**Computed values of change in volume per atom and distance to the site's neighbours for point defects in crystals that contain germanium**

The table below lists the change in volume per atom and distance to the site's neighbours of 8 point defects in crystals that contain germanium, as I calculated them with SevenNet-l3i5 in SevenNet.

```
crystal,crystal structure,defect,change in volume (%),mean distance to neighbours (Å)
GeSn,Imm2,20% As,2.40,2.7541
SiGe,Amm2,"6.25% Al, −1.2% biaxial strain in the (100) plane",0.56,2.4815
Si3GeO8,Cmmm,"Ag-doped, cell of 24 atoms",6.99,2.0376
Si7Ge3,Cm,"Bi-doped, cell of 30 atoms",2.43,2.6685
Si7GeC8,R3m,12.5% N,-0.30,1.9468
Si3Ge2Sn2C3,R3m,"Sb-doped, cell of 40 atoms",0.28,2.1771
Hf3Ge2,P4/mbm,"Mo-doped, cell of 30 atoms",-1.19,2.7180
Si4Ge3Sn,Pm,16.7% Bi,4.70,2.7136
```

No crystal here has a distance to the site's neighbours above that of GeSn with 20% As (2.7541 Å) or below that of Si7GeC8 with 12.5% N (1.9468 Å). In these data the distance to the site's neighbours shows no clear dependence on the change in volume per atom.